**Survey of density, formation energy and density of states near the Fermi level across crystals that contain silicon**

Listed below are the density, formation energy and density of states near the Fermi level of 16 crystals that contain silicon, as obtained from calculations at the PBE level with VASP. The mean atomic mass is determined by the formula of each crystal and is therefore independent of the calculations.

| crystal | structure | density (g/cm³) | mean atomic mass (u) | formation energy (eV/atom) | DOS within 0.2 eV of the Fermi level (states/eV per atom) |
|---|---|---|---|---|---|
| NbSi2C3 | Imm2 | 4.4 | 30.85 | 0.077 | 0.42 |
| ZrTi2VSi4 | Pmmm | 4.8 | 43.78 | -0.443 | 0.60 |
| NbVSi2 | Pmmm | 5.7 | 50.00 | -0.298 | 0.64 |
| TiPdSi2 | Pmn2_1 | 6.0 | 52.61 | -0.516 | 0.43 |
| Co2SiGe | P2_1/m | 7.3 | 54.65 | -0.358 | 0.58 |
| ZrTiSi2Ge2 | C2 | 5.7 | 56.75 | -0.476 | 0.36 |
| SrSi | Cmcm | 3.5 | 57.85 | -0.468 | 0.38 |
| VWSi4 | C2/m | 7.2 | 57.85 | -0.388 | 0.34 |
| CoRu3Si4 | Pm | 7.4 | 59.31 | -0.536 | 0.62 |
| CoPdSi | half-Heusler | 7.7 | 64.48 | -0.391 | 0.62 |
| CoRuSiGe | Pm | 8.0 | 65.18 | -0.340 | 0.58 |
| W2MoSi6 | Immm | 8.5 | 70.24 | -0.390 | 0.09 |
| TaSi2Ge3 | P3m1 | 5.5 | 75.83 | 0.425 | 0.65 |
| TiTa3Si4 | Pm-3m | 8.6 | 87.88 | -0.157 | 0.61 |
| Ta4Si3 | R3m | 11.0 | 115.44 | 0.066 | 0.59 |
| Zn3Pt3SiSn | Amm2 | 12.0 | 116.02 | -0.263 | 0.36 |

The highest density of states near the Fermi level in the table belongs to TaSi2Ge3, with 0.65 states/eV per atom. At the other end of the range lies W2MoSi6, with 0.09 states/eV per atom. For the crystals listed, formation energy and density of states near the Fermi level appear to be unrelated, at least in any clear way. A comparison of VWSi4 and CoPdSi shows that a nearly equal formation energy (-0.388 eV/atom, -0.391 eV/atom) can go with a clearly different density of states near the Fermi level (0.34 states/eV per atom, 0.62 states/eV per atom). Of the crystals in the table, 3 contain tantalum. Their density of states near the Fermi level averages 0.62 states/eV per atom, against 0.46 states/eV per atom for the others.